The volume per atom and band gap of 17 crystals of space group Cc were calculated with r2SCAN in VASP 6.6.1, and the results are collected in the following table. No calculation is needed for the mean atomic mass, which follows from the composition given by the formula.

```
crystal,mean atomic mass (u),volume per atom (Å³),band gap (eV)
GeSn3,107.2,29.1,0.00
BaHfGe2Cl,99.3,26.5,0.00
SrCaInPd2,91.1,24.4,0.00
AgHgSbS3,87.7,24.1,1.40
Ge3Sn,84.1,23.6,0.00
Pd3PtSi3Ge,83.9,15.2,0.00
WMoN2,77.0,10.2,0.00
AlAgTeS,73.6,25.6,1.93
ZnSnAsP,72.5,23.9,0.76
Ni3IrSi4,60.1,12.6,0.00
GaAl3As4,56.3,22.9,1.79
SbNO,50.6,20.1,1.72
Cu2GeS3,49.3,18.3,0.45
Zr2N2O,45.3,12.9,2.41
AlGa2N3,34.7,11.1,2.98
NbVO5,32.0,11.2,2.34
Si3GeC2,30.2,13.3,0.43
```

A larger band gap is, for most entries, accompanied by a lower mean atomic mass. One exception concerns AgHgSbS3 and Ni3IrSi4. The band gap is larger for AgHgSbS3 (1.40 eV) than for Ni3IrSi4 (0.00 eV), whereas the mean atomic mass is higher for AgHgSbS3 (87.7 u) than for Ni3IrSi4 (60.1 u). Among the entries, 3 crystals contain aluminium. Their mean band gap is 2.23 eV, against 0.68 eV for the rest of the table.